## Calculated mean nearest-neighbour distance and formation energy of crystals of three elements

For 10 crystals of three elements, the table gives the mean nearest-neighbour distance and formation energy obtained from optB88-vdW calculations in SIESTA.

```
crystal    structure  mean nearest-neighbour distance (Å)  formation energy (eV/atom)
Na6ZnSn2        C2/m                               2.9933                      -0.211
GaInBi2         P3m1                               2.8503                       0.043
Ni3Sn2Bi2       C2/m                               2.6842                       0.021
AlCu6Sn         Pmm2                               2.5804                      -0.057
Al2CoIr      Heusler                               2.5591                      -0.813
ZrHf2C3       I4/mmm                               2.3251                      -1.109
Ta3MoC4        Pm-3m                               2.2306                      -0.547
ZrTi3O8         C2/m                               1.9774                      -3.502
WSnO5           I4mm                               1.8740                      -1.774
NaH2N       P4_2/ncm                               1.4059                      -0.517
```

The mean nearest-neighbour distance and the formation energy tend to rise together: crystals with a larger mean nearest-neighbour distance mostly show a higher formation energy. With a mean nearest-neighbour distance of 2.3251 Å, ZrHf2C3 exceeds NaH2N (1.4059 Å) in this respect, yet the formation energy of ZrHf2C3, -1.109 eV/atom, is lower than that of NaH2N, -0.517 eV/atom.